### Calculated defect formation energy and gap between filled and empty levels of point defects in crystals that contain tungsten

The calculations used PBE+D3(BJ) as implemented in GPAW. They were carried out for 10 point defects in crystals that contain tungsten. The table gives the resulting defect formation energy and gap between filled and empty levels.

```
crystal   crystal structure                                                                  defect  defect formation energy (eV)  gap between filled and empty levels (eV)
W2TeSe3                P3m1                       Se-on-W antisite (next to 6 Se), cell of 24 atoms                         4.411                                     0.000
WMoO4                 P-6m2                                      Mo-on-W antisite, cell of 24 atoms                         0.042                                     0.482
WMoTe2S2              P-6m2  W vacancy, −0.75% biaxial strain in the (0001) plane, cell of 23 atoms                         5.626                                     0.000
W4Se5S3                  Cm                               S vacancy (site 3 of 3), cell of 23 atoms                         3.746                                     0.435
W4TeSe7                  Cm                        Se-on-W antisite (site 4 of 4), cell of 24 atoms                         4.008                                     0.000
WMoSe3S                  Cm                                       Mo interstitial, cell of 25 atoms                         2.821                                     0.000
WMo3S8                 Pmm2                               S vacancy (site 3 of 4), cell of 23 atoms                         3.381                                     0.259
WMoP2Cl2               P3m1                                             W vacancy, cell of 23 atoms                         2.130                                     0.177
W4Se3S5                  Pm                               W vacancy (site 2 of 4), cell of 23 atoms                         4.814                                     0.000
W5Se4S6                  Cm                        Se-on-S antisite (site 4 of 6), cell of 30 atoms                         0.633                                     0.863
```

The table shows a tendency. A larger gap between filled and empty levels usually comes with a lower defect formation energy. The S vacancy in W4Se5S3 does not fit this pattern when set beside the Mo interstitial in WMoSe3S. Its gap between filled and empty levels is larger, 0.435 eV against 0.000 eV. Its defect formation energy is higher, 3.746 eV against 2.821 eV. The mean gap between filled and empty levels is 0.000 eV for the 3 crystals that contain tellurium. For the rest it is 0.317 eV.

The defects are neutral. Their energies refer to atoms exchanged with the pure elements.